## Calculated Fermi velocities for crystals that contain sulfur

The Fermi velocities in this table come from WC calculations in GPAW and cover 8 crystals that contain sulfur. The crystal structures were relaxed with PBEsol before these calculations. I took the mean atomic mass straight from the formula, not from the calculations.

| crystal | structure | mean atomic mass (u) | mean Fermi velocity (×10⁵ m/s) |
|---|---|---|---|
| ZnHgTeS | P4/mmm | 106.4 | 8.271 |
| CdHgTeS | P4/mmm | 118.2 | 7.139 |
| HgGeTeS | P4/mmm | 108.2 | 7.100 |
| CuS | P4_2/mmc | 47.8 | 6.450 |
| TiSnS | P3m1 | 66.2 | 3.936 |
| MnS | NiAs type | 43.5 | 2.599 |
| MnCoS | half-Heusler | 48.6 | 2.495 |
| MnS | wurtzite | 43.5 | 1.872 |

Where the mean atomic mass is higher, the Fermi velocity is usually higher too. One case against the trend: for CdHgTeS the mean atomic mass is 118.2 u and the Fermi velocity is 7.139 ×10⁵ m/s, for ZnHgTeS the mean atomic mass is 106.4 u and the Fermi velocity is 8.271 ×10⁵ m/s. The higher mean atomic mass here comes with the lower Fermi velocity.